For 9 point defects in crystals that contain aluminium, the outward shift of the neighbours, defect formation energy and density of states near the Fermi level were computed at the PBE level with VASP. The results are collected in the table.

```
crystal	crystal structure	defect	mean outward shift of neighbours (Å)	defect formation energy (eV)	DOS within 0.4 eV of the Fermi level (states/eV per atom)
Al12CoRu	Amm2	Al vacancy (next to 10 Al and 1 Ru), cell of 27 atoms	-0.10	0.1	0.3
Al5Cu3	Pmm2	Al vacancy (site 2 of 4), cell of 31 atoms	-0.05	0.2	0.3
Al4NiRhRu2	R-3m	Ni vacancy, cell of 31 atoms	-0.05	2.1	0.3
GaAl3As4	P2/m	Al-on-Ga antisite, cell of 32 atoms	-0.03	-0.6	0.3
TiAlC2	R-3m	Al-on-Ti antisite, cell of 28 atoms	0.01	2.6	0.4
AlPt3	I4/mcm	Pt-on-Al antisite, cell of 32 atoms	0.03	0.9	0.8
La2AlCo2As	P4mm	As vacancy, cell of 23 atoms	0.06	3.8	0.9
LaAlGe	I4_1md	Ge-on-Al antisite, cell of 30 atoms	0.07	0.3	0.4
HfTaAlC	P-3m1	Hf vacancy, cell of 31 atoms	0.08	5.5	0.5
```

The outward shift of the neighbours ranges from -0.10 Å for the Al vacancy in Al12CoRu to 0.08 Å for the Hf vacancy in HfTaAlC. Where the density of states near the Fermi level is higher, the outward shift of the neighbours is, as a rule, larger too. This tendency is not followed by the Pt-on-Al antisite in AlPt3 and the Ge-on-Al antisite in LaAlGe. Although the Pt-on-Al antisite in AlPt3 has the higher density of states near the Fermi level (0.8 states/eV per atom against 0.4 states/eV per atom), its outward shift of the neighbours is smaller (0.03 Å against 0.07 Å). A further exception is given by the As vacancy in La2AlCo2As and the Hf vacancy in HfTaAlC. The density of states near the Fermi level of the As vacancy in La2AlCo2As (0.9 states/eV per atom) is higher than that of the Hf vacancy in HfTaAlC (0.5 states/eV per atom), yet the outward shift of the neighbours of the As vacancy in La2AlCo2As (0.06 Å) is smaller than that of the Hf vacancy in HfTaAlC (0.08 Å).

Only neutral defects are considered, and the energies are stated for exchange of atoms with the pure elements.